Below are volume per atom and density for 9 crystals of space group P2/m. The values were computed with optB88-vdW, using SIESTA 5.4.2.

```
crystal   volume per atom (Å³)  density (g/cm³)
W3MoSi8                 13.957              8.6
Nb3MoSi8                14.831              5.6
TiTa2W3                 16.753             15.9
TaNbMo2                 16.871             11.5
PtReS4                  18.703              7.5
TiSeS                   20.778              4.2
PtReSe4                 21.901              8.8
ZrSnS4                  23.299              4.0
PtReTe4                 27.077              9.1
```

Density ranges from 4.0 g/cm³ for ZrSnS4 to 15.9 g/cm³ for TiTa2W3. Volume per atom and density show no clear relation in this table.

Density in g/cm³ is 1.6605 times the mean atomic mass in u divided by the volume per atom in Å³. Mean density: 5.2 g/cm³ for the 3 crystals that contain sulfur, 9.9 g/cm³ for the rest.